Listed here are 18 films that contain indium together with their minimum direct gap and electron affinity, each value having been calculated at the HSE06 level in the unnamed plane-wave code. The underlying structures are those obtained from an earlier relaxation with PBEsol.

| crystal | crystal structure | film | minimum direct gap (eV) | electron affinity (eV) |
|---|---|---|---|---|
| Al3In2P5(100) | Imm2 | 6.0 Å | 1.39 | 4.7 |
| AlGaInSb3(100) | Imm2 | 6.7 Å | 1.02 | 4.5 |
| In6PN5(10-10) | P31m | 16.4 Å | 1.01 | 4.4 |
| GaIn3N4(11-20) | R3m | 5.2 Å | 1.43 | 4.3 |
| AlInSbAs(11-20) | P3m1 | 6.5 Å | 1.63 | 4.2 |
| In2CuAgS4(100) | I-4 | 8.4 Å | 1.62 | 4.0 |
| InAs(110) | – | 11 Å, As at the surface | 1.29 | 3.9 |
| In2AsP(11-20) | R3m | 10.6 Å | 1.57 | 3.9 |
| In5Sb2As3(110) | – | 11 Å, Sb at the surface | 1.05 | 3.8 |
| GaIn2As3(11-20) | P3m1 | 8.4 Å | 1.64 | 3.7 |
| AlIn2Sb2As(100) | Imm2 | 8.8 Å | 1.52 | 3.7 |
| GaIn3AsN3(11-20) | P3m1 | 3.6 Å | 2.29 | 3.6 |
| ScInN2(10-10) | R-3m | 3.8 Å | 1.24 | 3.6 |
| Sc3GaIn2N6(010) | C2/m | 9.6 Å | 1.64 | 2.9 |
| ScZnInO4(11-20) | R3m | 8.5 Å | 3.44 | 2.9 |
| ScAl2InN4(11-20) | P3m1 | 8.3 Å | 2.48 | 2.9 |
| Sc2GaInN4(010) | P2_1/m | 7.9 Å | 1.64 | 2.8 |
| Li2ScInO4(100) | I-4m2 | 4.2 Å | 4.10 | 2.3 |

A larger electron affinity is usually accompanied by a smaller minimum direct gap in this table. An exception is AlInSbAs(11-20) compared with ScInN2(10-10). Its electron affinity is larger: 4.2 eV versus 3.6 eV. Its minimum direct gap is larger: 1.63 eV versus 1.24 eV. GaIn3N4(11-20) and In5Sb2As3(110) also run against the tendency: the electron affinity is larger for GaIn3N4(11-20), at 4.3 eV compared with 3.8 eV, while the minimum direct gap of GaIn3N4(11-20), 1.43 eV, is larger than that of In5Sb2As3(110), 1.05 eV.